The table below covers 7 crystals of space group P4/nmm. Its columns give the volume per atom, maximum atomic spin moment and formation energy. None of these values was measured. They come from PBEsol calculations in VASP.

| crystal | volume per atom (Å³) | max. spin moment of an atom (μB) | formation energy (eV/atom) |
|---|---|---|---|
| CrWPO | 15.817 | 2.827 | −0.725 |
| CrWSbO | 18.797 | 3.016 | −0.446 |
| MgMnSb2 | 21.594 | 3.136 | −0.023 |
| PrMg2Al2 | 22.937 | 2.082 | −0.078 |
| CrWAsO | 16.933 | 2.945 | −0.597 |
| LiPrSO | 16.035 | 1.871 | −2.437 |
| MnInNiCu | 13.682 | 3.482 | 0.005 |

MnInNiCu has the largest maximum atomic spin moment in the table, at 3.482 μB. LiPrSO has the smallest maximum atomic spin moment, at 1.871 μB. In most cases a larger maximum atomic spin moment goes with a higher formation energy.

The tendency does not always hold. For CrWAsO the maximum atomic spin moment is 2.945 μB, for PrMg2Al2 it is 2.082 μB. The formation energy of CrWAsO is −0.597 eV/atom, which is lower than the −0.078 eV/atom of PrMg2Al2. Going down a group gives the series CrWPO 2.827 μB, CrWAsO 2.945 μB, CrWSbO 3.016 μB. The maximum atomic spin moment rises from each member to the next.